**Reading a table of maximum shift of a host atom and outward shift of the neighbours for arsenic vacancies**

We calculated the maximum shift of a host atom and outward shift of the neighbours of 8 arsenic vacancies with PBE, running the calculations in GPAW. The table gathers the results.

| crystal | crystal structure | defect | max. shift of a host atom (Å) | mean outward shift of neighbours (Å) |
|---|---|---|---|---|
| Ga2SbAs | P3m1 | As vacancy, cell of 35 atoms | 2.5 | −0.66 |
| Al4As3P | Amm2 | As vacancy (site 2 of 2), cell of 31 atoms | 0.6 | −0.21 |
| Ga5SbAs4 | Cm | As vacancy (site 2 of 4), cell of 29 atoms | 0.6 | −0.21 |
| Ga5In2As7 | Cm | As vacancy (site 2 of 7), cell of 27 atoms | 1.0 | −0.18 |
| Al2Ga2SbAs3 | R3m | As vacancy (site 3 of 3), cell of 31 atoms | 0.6 | −0.18 |
| AlGaInAs3 | Cm | As vacancy (next to 2 Al, 1 Ga and 1 In), cell of 35 atoms | 0.8 | −0.17 |
| Ga5InAs6 | Cm | As vacancy (site 4 of 6), cell of 23 atoms | 0.5 | −0.06 |
| K2CuAs | Cmcm | As vacancy, cell of 31 atoms | 0.3 | −0.05 |

Of all the crystals listed, the As vacancy in K2CuAs has the largest outward shift of the neighbours and the As vacancy in Ga2SbAs the smallest outward shift of the neighbours, with −0.05 Å and −0.66 Å. A crystal with a larger maximum shift of a host atom will, more often than not, have a smaller outward shift of the neighbours. Not every pair follows this rule. The As vacancy in Ga5In2As7 has a larger maximum shift of a host atom than the As vacancy in Al4As3P (1.0 Å against 0.6 Å), yet its outward shift of the neighbours is larger: −0.18 Å against −0.21 Å. A second case worth looking at involves the As vacancy in AlGaInAs3 and the As vacancy in Ga5SbAs4. Here the As vacancy in AlGaInAs3 has the larger maximum shift of a host atom, with 0.8 Å against 0.6 Å for the As vacancy in Ga5SbAs4. Its outward shift of the neighbours, however, is larger, at −0.17 Å compared with −0.21 Å for the As vacancy in Ga5SbAs4. Averaged over the 3 crystals that contain antimony, the outward shift of the neighbours is −0.35 Å, compared with −0.13 Å for the remaining crystals.